Distance to the site's neighbours and maximum atomic spin moment across point defects in crystals that contain hafnium

Here are 13 point defects in crystals that contain hafnium. We calculated their distance to the site's neighbours and maximum atomic spin moment with PBEsol, using Quantum ESPRESSO.

```
crystal,crystal structure,defect,mean distance to neighbours (Å),max. spin moment of an atom (μB)
Hf4N3,R3m,"Ti-doped, cell of 28 atoms",2.09,0.0
HfO2,P4_2/nmc,"6.25% F, −3% biaxial strain in the (001) plane",2.10,0.1
Sr3HfTi2O9,P-3m1,"Bi-doped, cell of 30 atoms",2.17,0.1
HfTiO4,Pmn2_1,"Sc-doped, cell of 24 atoms",2.04,0.1
Hf3TiO8,P-43m,"Ta-doped, cell of 48 atoms",1.90,0.2
HfTi3O8,P2/m,12.5% Cl,2.47,0.3
HfCoSi,half-Heusler,"Ta-doped, cell of 24 atoms",2.40,0.3
ZrHf3O8,I-42m,"Cu-doped, cell of 24 atoms",1.96,0.4
Hf3Ge3N8,R3,"C-doped, cell of 28 atoms",2.02,0.5
HfSi3O8,C2/m,12.5% N,1.90,0.6
HfGe3O8,Cmmm,6.25% N,1.97,0.7
HfSn3O8,C222,12.5% N,2.12,0.7
HfZnCu2S4,I-4,"Co-doped, cell of 32 atoms",2.24,1.6
```

Sort by the distance to the site's neighbours and look at the maximum atomic spin moment. It jumps around. No clear relation.